Table of volume per atom and density for crystals of space group P6/mmm that contain ruthenium

The table covers 7 crystals of space group P6/mmm that contain ruthenium. Their volume per atom and density were obtained from calculations with PBEsol in VASP 6.6.1.

```json
[
  {"crystal": "La2Pt3Ru3B4", "volume per atom (Å³)": 13.759, "density (g/cm³)": 12.16},
  {"crystal": "GaRu2", "volume per atom (Å³)": 14.036, "density (g/cm³)": 10.72},
  {"crystal": "LuRu3Si2", "volume per atom (Å³)": 15.488, "density (g/cm³)": 9.55},
  {"crystal": "YRu3Si2", "volume per atom (Å³)": 15.714, "density (g/cm³)": 7.90},
  {"crystal": "LaLuRu6Si4", "volume per atom (Å³)": 15.934, "density (g/cm³)": 8.97},
  {"crystal": "YAl3Ru2", "volume per atom (Å³)": 16.762, "density (g/cm³)": 6.14},
  {"crystal": "LaRu3Ge2", "volume per atom (Å³)": 17.145, "density (g/cm³)": 9.48}
]
```

The largest volume per atom belongs to LaRu3Ge2 and the smallest volume per atom to La2Pt3Ru3B4. A higher density mostly goes with a smaller volume per atom. Compare LaRu3Ge2 and YRu3Si2: density 9.48 g/cm³ and 7.90 g/cm³, volume per atom 17.145 Å³ and 15.714 Å³. Despite the higher density, LaRu3Ge2 has the larger volume per atom. The higher density of LaRu3Ge2 relative to YRu3Si2 comes from its mean atomic mass (97.9 u against 74.7 u), which outweighs its larger volume per atom.